**The static permittivity and density of crystals that contain oxygen**

For 8 crystals that contain oxygen we tabulate the static permittivity and density. These are computed results, obtained with PBEsol using the unnamed plane-wave code.

| crystal | structure | static relative permittivity | density (g/cm³) |
|---|---|---|---|
| Li3TaO4 | Pmn2_1 | 6.5 | 4.95 |
| Hf3SiO8 | Immm | 37.6 | 8.50 |
| ScTaO4 | Cmc2_1 | 25.2 | 6.36 |
| Ca2ScBiO6 | R-3 | 25.9 | 5.44 |
| MgV2O6 | C2/m | 11.7 | 3.11 |
| Cd2SiO4 | I4/mmm | 27.2 | 7.21 |
| LaCO | C2/m | 14.5 | 5.51 |
| LaScO3 | P-6m2 | 16.9 | 4.22 |

The density ranges from 3.11 g/cm³ for MgV2O6 up to 8.50 g/cm³ for Hf3SiO8. As a general trend, a crystal with a higher density tends to have a higher static permittivity too. The trend does not hold for Li3TaO4 and MgV2O6. Although the density of Li3TaO4 is higher (4.95 g/cm³ against 3.11 g/cm³), its static permittivity of 6.5 is lower than the 11.7 of MgV2O6.